We begin with a table of 8 crystals that contain phosphorus and their mean nearest-neighbour distance, band gap and density. The values come from calculations with PBEsol, carried out in GPAW. Measured band gaps are usually larger than those calculated with PBEsol.

```
crystal,structure,mean nearest-neighbour distance (Å),band gap (eV),density (g/cm³)
In2AsP,P4/nmm,2.72,0.00,6.511
CdGeP2,R3m,2.37,0.00,4.506
CuPd2AsP,Pmm2,2.37,0.00,7.385
InP,NiAs type,2.74,0.00,5.879
Al2In2As3P,Amm2,2.47,0.84,4.542
AlGa2As2P,P3m1,2.41,0.92,4.334
BaNaCePO6,F-43m,2.01,1.39,5.669
Al3InP4,Pm,2.38,1.46,3.071
```

- Crystals with a larger band gap tend to have a lower density.
- BaNaCePO6 and CdGeP2 are one example that goes against this tendency. BaNaCePO6 has the larger band gap (1.39 eV against 0.00 eV), but its density is higher: 5.669 g/cm³ against 4.506 g/cm³.
- If we take the 3 crystals that contain aluminium, their mean band gap is 1.07 eV. For the remaining crystals it is 0.28 eV.